**Overview of lattice parameter a and minimum direct gap in crystals of space group P-4m2 that contain arsenic**

For 7 crystals of space group P-4m2 that contain arsenic, the lattice parameter a and minimum direct gap were calculated with rSCAN in VASP 6.6.1. The results are given below.

| crystal | a (Å) | minimum direct gap (eV) |
|---|---|---|
| B2AsN | 2.9861 | 0.16 |
| GaInAs2 | 4.1549 | 0.26 |
| In2AsP | 4.2471 | 0.50 |
| B2BiAs | 3.6174 | 0.86 |
| Al2SbAs | 4.1905 | 1.03 |
| B2SbAs | 3.5472 | 1.03 |
| GaAlAs2 | 4.0131 | 1.50 |

No consistent trend links the minimum direct gap to the lattice parameter a across these crystals.